Calculated formation energy and bulk modulus of crystals that contain tin

This table gives the formation energy and bulk modulus of 14 crystals that contain tin. The figures were calculated, using PBE+D3(BJ) within CP2K. We include the mean atomic mass for comparison, but it is derived from the formula rather than from the calculations.

```
crystal      structure  mean atomic mass (u)  formation energy (eV/atom)  bulk modulus (GPa)
RbKSn2O3          R-3m                 58.57                      -1.431                  30
GeSn2Se6          C2/m                 87.10                      -0.255                  34
CdSnTeSe          Pmm2                109.42                      -0.394                  37
Sn2SeS3           P3m1                 68.76                      -0.419                  38
GeSn14C          F-43m                109.16                       0.228                  41
SiGeSn2          P-4m2                 84.53                       0.116                  50
CdSnAsP            R3m                 84.25                      -0.018                  52
Sn2P          I4_1/amd                 89.46                       0.019                  63
MgCuSn    half-Heusler                 68.85                      -0.110                  67
GeSn2C           P-4m2                 80.52                       0.697                  69
MgAuSn    half-Heusler                113.33                      -0.386                  74
GeSn4C3          P-4m2                 72.94                       0.835                  93
SnC        zinc blende                 65.36                       0.814                 121
SnC           wurtzite                 65.36                       0.811                 122
```

The bulk modulus and the formation energy tend to rise together: a higher bulk modulus mostly goes with a higher formation energy. One case running against this is MgAuSn, whose bulk modulus (74 GPa) exceeds that of GeSn14C (41 GPa) while its formation energy (-0.386 eV/atom) is lower than that of GeSn14C (0.228 eV/atom). The mean bulk modulus is 89 GPa among the 5 crystals that contain carbon and 49 GPa among those that do not. Of the crystals listed, SnC (wurtzite) has the highest bulk modulus (122 GPa) and RbKSn2O3 the lowest (30 GPa).